Below are 9 point defects in crystals that contain gallium. Their gap between filled and empty levels and maximum atomic spin moment come from calculations with HSE03, run in VASP. These results rest on structures relaxed with PBE, which is another method than the one used here.

```
crystal,crystal structure,defect,gap between filled and empty levels (eV),max. spin moment of an atom (μB)
Al2Ga3As5,R3m,"Ti-doped, cell of 30 atoms",1.031,0.88
GaTe,–,"Te-on-Ga antisite (site 3 of 3), sheet, cell of 36 atoms",0.792,0.20
Ga4In2SeS5,–,"Cd-doped, sheet, cell of 36 atoms",0.763,0.18
GaS,–,"5.56% As, sheet",0.654,0.26
AlGa3S6,Cm,"Ga vacancy (site 3 of 3), cell of 29 atoms",0.410,0.31
GaP,wurtzite,"Ga vacancy, cell of 35 atoms",0.105,0.27
Al3Ga4As7,Cm,"Al-on-As antisite (site 3 of 7), cell of 42 atoms",0.000,0.13
AlGa2P3,P3m1,"P vacancy (site 4 of 6), cell of 35 atoms",0.000,0.13
Ga3InN4,P3m1,"N vacancy (site 1 of 4), cell of 31 atoms",0.000,0.10
```

Most crystals with a larger gap between filled and empty levels also have a larger maximum atomic spin moment. This is a tendency, not a strict rule. The Te-on-Ga antisite in GaTe and the Ga vacancy in AlGa3S6 go against this tendency. The Te-on-Ga antisite in GaTe has the larger gap between filled and empty levels of the two (0.792 eV and 0.410 eV), but its maximum atomic spin moment of 0.20 μB is smaller than that of the Ga vacancy in AlGa3S6, which is 0.31 μB. The maximum atomic spin moment is largest for Ti-doped Al2Ga3As5 (0.88 μB) and smallest for the N vacancy in Ga3InN4 (0.10 μB).